The elastic constant C12 and elastic constant C44 shown in the table for 20 crystals that contain cobalt are not measured but computed, using PET-OMat-S as implemented in UPET.

```json
[
  {"crystal": "AlCo2Pt", "structure": "I4/mmm", "C12 (GPa)": 183.4, "C44 (GPa)": 88.8},
  {"crystal": "TiFeCoPt", "structure": "P4mm", "C12 (GPa)": 173.9, "C44 (GPa)": 79.0},
  {"crystal": "MnCoRu2", "structure": "P3m1", "C12 (GPa)": 160.4, "C44 (GPa)": 130.1},
  {"crystal": "Co2W", "structure": "cubic Laves", "C12 (GPa)": 158.4, "C44 (GPa)": 126.0},
  {"crystal": "CoNiCuRu", "structure": "F-43m", "C12 (GPa)": 150.8, "C44 (GPa)": 108.7},
  {"crystal": "Co2NiMo2Si4", "structure": "P3m1", "C12 (GPa)": 148.9, "C44 (GPa)": 35.8},
  {"crystal": "Al6Co2CuIr3", "structure": "P-3m1", "C12 (GPa)": 145.8, "C44 (GPa)": 48.5},
  {"crystal": "ZrV2Co2", "structure": "I4/mmm", "C12 (GPa)": 141.9, "C44 (GPa)": 44.4},
  {"crystal": "MgGa6Co6", "structure": "P6/mmm", "C12 (GPa)": 132.2, "C44 (GPa)": 45.9},
  {"crystal": "Co3Cu4", "structure": "R-3m", "C12 (GPa)": 130.8, "C44 (GPa)": 54.2},
  {"crystal": "Co3TeO6", "structure": "R3", "C12 (GPa)": 126.2, "C44 (GPa)": 47.2},
  {"crystal": "CoAu3", "structure": "Cu3Au type", "C12 (GPa)": 125.8, "C44 (GPa)": 31.1},
  {"crystal": "CoNi2RuSi8", "structure": "R-3m", "C12 (GPa)": 124.4, "C44 (GPa)": 42.3},
  {"crystal": "Al3Co2Ni2", "structure": "R-3m", "C12 (GPa)": 113.9, "C44 (GPa)": 72.5},
  {"crystal": "CoNiSi2Ge2", "structure": "R-3m", "C12 (GPa)": 109.8, "C44 (GPa)": 40.1},
  {"crystal": "Co2Ni3Si10", "structure": "I4/mmm", "C12 (GPa)": 97.6, "C44 (GPa)": 63.0},
  {"crystal": "Co2NiCu4Pt", "structure": "P4mm", "C12 (GPa)": 89.3, "C44 (GPa)": 101.6},
  {"crystal": "CoNi2Pd", "structure": "P4/mmm", "C12 (GPa)": 84.4, "C44 (GPa)": 109.3},
  {"crystal": "Fe6CoPt", "structure": "P4/mmm", "C12 (GPa)": 68.8, "C44 (GPa)": 108.5},
  {"crystal": "FeCo8", "structure": "I4/mmm", "C12 (GPa)": 65.7, "C44 (GPa)": 128.9}
]
```

The elastic constant C12 ranges from 65.7 GPa for FeCo8 up to 183.4 GPa for AlCo2Pt, so these two crystals mark the lowest and the highest elastic constant C12 in the table. In this table, the elastic constant C12 and the elastic constant C44 show no clear relation to each other.